The table lists 6 films that contain tellurium with their minimum direct gap and ionisation energy, calculated with PBE+D3(BJ) in SIESTA. All structures were taken after a relaxation with PBEsol.

```
crystal            crystal structure    film  minimum direct gap (eV)  ionisation energy (eV)
Sr2Li2TeC(100)                Pmn2_1   4.1 Å                    0.436                   1.253
LiAuTe4(010)                    P2/c  13.1 Å                    0.731                   4.097
CdHg4Te4Se(11-20)                R3m   9.1 Å                    1.075                   4.972
ZnTe(10-10)                 wurtzite  14.8 Å                    1.901                   5.059
HgCdTe2(11-20)                  P3m1   4.6 Å                    2.305                   5.269
Mg3TeSeS(100)                   Imm2   8.5 Å                    2.342                   5.532
```

The minimum direct gap ranges from 0.436 eV for Sr2Li2TeC(100) to 2.342 eV for Mg3TeSeS(100). Sorted by minimum direct gap, the crystals stand in exactly the same order as sorted by ionisation energy.